# Results for crystals that contain fluorine: band gaps

The table lists band gaps for 10 crystals that contain fluorine, calculated with G0W0@PBEsol in VASP 6.6.1. Before these calculations, the structures were relaxed with PBEsol. Mean atomic masses are listed for reference. They follow from the formula alone.

| crystal | mean atomic mass (u) | band gap (eV) |
|---|---|---|
| CsPbF3 (cubic perovskite) | 79.4 | 4.39 |
| NaF (P6_3/mmc) | 21.0 | 9.92 |
| LiF (rock salt) | 13.0 | 13.58 |
| NaF (rock salt) | 21.0 | 10.76 |
| Li2ZrF6 (P-31m) | 24.3 | 11.07 |
| ZnCd2F6 (P-3m1) | 44.9 | 5.45 |
| KCaF3 (cubic perovskite) | 27.2 | 10.02 |
| BaF2 (fluorite) | 58.4 | 9.72 |
| Cs2SiF6 (Fm-3m) | 45.3 | 11.07 |
| CsKPtF6 (F-43m) | 53.5 | 6.87 |

- The band gap and the mean atomic mass tend to move in opposite directions: a larger band gap usually comes with a lower mean atomic mass.
- The tendency does not hold for Cs2SiF6 and NaF (P6_3/mmc). The band gap of Cs2SiF6 is larger, at 11.07 eV against 9.92 eV, but its mean atomic mass is higher: 45.3 u against 21.0 u.
- Likewise, BaF2 has a larger band gap than ZnCd2F6 (9.72 eV and 5.45 eV), but the mean atomic mass of BaF2 is higher, at 58.4 u for BaF2 against 44.9 u for ZnCd2F6.
- For the 3 crystals that contain caesium, the mean band gap is 7.44 eV. For all other crystals it is 10.07 eV.
- No crystal here exceeds the band gap of LiF, which is 13.58 eV, and none falls below that of CsPbF3, which is 4.39 eV.